A table of films that contain sulfur and their electron affinity, surface energy, band gap and ionisation energy

Here we look at 18 films that contain sulfur. For each one, the table gives the electron affinity, surface energy, band gap and ionisation energy, calculated with PBEsol using SIESTA.

| crystal | crystal structure | film | electron affinity (eV) | surface energy (J/m²) | band gap (eV) | ionisation energy (eV) |
|---|---|---|---|---|---|---|
| Li3AuS2(010) | Ibam | 5.6 Å | 1.9 | 0.66 | 2.4 | 4.3 |
| Mg4CdS5(100) | I-4m2 | 8.1 Å | 3.3 | 0.63 | 2.8 | 6.2 |
| BaFe2S2O(100) | Pmmn | 3.8 Å | 3.8 | 0.62 | 0.1 | 3.9 |
| Zn2SeS(11-20) | R3m | 5.8 Å | 3.4 | 0.58 | 2.3 | 5.8 |
| BaZrS3(100) | Pnma | 7.1 Å | 4.4 | 0.58 | 1.5 | 6.0 |
| Li3PS4(100) | I-42m | 13.9 Å | 3.3 | 0.56 | 2.1 | 5.5 |
| Na2SO4(010) | Fddd | 7.3 Å | 1.7 | 0.56 | 4.4 | 6.1 |
| ZnS(10-10) | wurtzite | 13.1 Å | 3.5 | 0.55 | 2.6 | 6.1 |
| Mg2Zn3S5(11-20) | R3m | 3.9 Å | 2.9 | 0.52 | 3.5 | 6.4 |
| Mg4TeS3(11-20) | P3m1 | 10.4 Å | 3.0 | 0.48 | 2.4 | 5.4 |
| MgZn2HgS4(11-20) | P3m1 | 7.8 Å | 3.7 | 0.48 | 2.3 | 6.0 |
| PbSO3(010) | P2_1/m | 5.3 Å | 2.9 | 0.42 | 3.2 | 6.2 |
| AlPS4(100) | I-4 | 8.3 Å | 4.4 | 0.41 | 1.9 | 6.3 |
| GaAgSeS(010) | Cc | 4.1 Å | 3.6 | 0.36 | 2.5 | 6.1 |
| Sn2TeS(010) | Cm | 8.5 Å | 3.8 | 0.36 | 0.7 | 4.5 |
| CdHg4S5(11-20) | R3m | 4.1 Å | 3.7 | 0.34 | 1.8 | 5.4 |
| Ge2TeS(010) | Cm | 4.0 Å | 4.0 | 0.29 | 0.8 | 4.8 |
| Sn2SeS(11-20) | R-3m | 4.1 Å | 3.5 | 0.28 | 1.2 | 4.8 |

As a general tendency, the band gap is smaller where the electron affinity is larger. Here is one case that does not fit: the electron affinity is 3.6 eV for GaAgSeS(010) and 3.3 eV for Li3PS4(100), while the band gap is 2.5 eV for GaAgSeS(010) and 2.1 eV for Li3PS4(100), so GaAgSeS(010) has the larger band gap of the two. The crystals that contain oxygen, 3 in all, have a mean electron affinity of 2.8 eV, while the other crystals have a mean of 3.5 eV.